Using VASP, we computed the effective electron mass and band gap of 8 crystals that contain lead at the r2SCAN level. The results are listed in the table. The mean atomic mass is determined by the composition and is therefore not an outcome of the calculations.

```json
[
  {"crystal": "MgPb3S4", "structure": "R-3m", "electron mass (mₑ)": 0.3, "band gap (eV)": 0.62, "mean atomic mass (u)": 96.77},
  {"crystal": "Pb4TeSeS2", "structure": "Fmm2", "electron mass (mₑ)": 0.2, "band gap (eV)": 0.80, "mean atomic mass (u)": 137.44},
  {"crystal": "Cu2GePbSe2S2", "structure": "C2", "electron mass (mₑ)": 1.1, "band gap (eV)": 1.06, "mean atomic mass (u)": 78.62},
  {"crystal": "PbSe", "structure": "P6_3/mmc", "electron mass (mₑ)": 0.2, "band gap (eV)": 1.47, "mean atomic mass (u)": 143.09},
  {"crystal": "PbH2", "structure": "P4_12_12", "electron mass (mₑ)": 0.4, "band gap (eV)": 1.71, "mean atomic mass (u)": 69.74},
  {"crystal": "PbS", "structure": "P6_3/mmc", "electron mass (mₑ)": 0.3, "band gap (eV)": 1.73, "mean atomic mass (u)": 119.63},
  {"crystal": "CsPbIBr2", "structure": "Amm2", "electron mass (mₑ)": 0.2, "band gap (eV)": 1.79, "mean atomic mass (u)": 125.36},
  {"crystal": "RbPbI2Br", "structure": "Pmmm", "electron mass (mₑ)": 0.5, "band gap (eV)": 2.59, "mean atomic mass (u)": 125.27}
]
```

For the majority of entries, a crystal whose effective electron mass is larger than that of another has a lower mean atomic mass. For RbPbI2Br and MgPb3S4 the trend is reversed: RbPbI2Br has the larger effective electron mass of the two (0.5 mₑ against 0.3 mₑ), while its mean atomic mass is higher (125.27 u against 96.77 u).